All entries in the table below, the density of states near the Fermi level, formation energy, Fermi velocity and mean nearest-neighbour distance of 8 crystals that contain aluminium, are results of calculations with PBEsol performed in the unnamed plane-wave code.

```
crystal,structure,DOS within 0.2 eV of the Fermi level (states/eV per atom),formation energy (eV/atom),mean Fermi velocity (×10⁵ m/s),mean nearest-neighbour distance (Å)
Al2PtRu,P4/mmm,0.17,-0.9295,7.8,2.6016
TiAlCuPt,F-43m,0.40,-0.7224,2.6,2.6364
LaAl2,P6/mmm,0.56,-0.4498,4.6,2.8730
Ti2AlMo,Heusler,0.71,-0.3176,3.2,2.7227
VAlAsN,P3m1,0.53,-0.2969,3.1,2.0452
Al2Ru,CdI2 type,0.58,-0.2854,5.2,2.5383
NbAlMo,P3m1,0.55,-0.1578,4.1,2.7117
AlCuRu2,Pmm2,0.93,-0.0521,2.8,2.5858
```

Crystals with a higher density of states near the Fermi level mostly show a higher formation energy too, even if a few do not follow this pattern. A counterexample is provided by Ti2AlMo and NbAlMo. With a density of states near the Fermi level of 0.71 states/eV per atom, Ti2AlMo lies above NbAlMo at 0.55 states/eV per atom, but its formation energy, at -0.3176 eV/atom, is lower than the -0.1578 eV/atom found for NbAlMo. For LaAl2 and VAlAsN, the density of states near the Fermi level values are 0.56 states/eV per atom and 0.53 states/eV per atom, respectively, so LaAl2 has the higher density of states near the Fermi level. Its formation energy of -0.4498 eV/atom is nevertheless lower than the -0.2969 eV/atom of VAlAsN, which again goes against the tendency. The formation energy spans a range from -0.9295 eV/atom for Al2PtRu to -0.0521 eV/atom for AlCuRu2.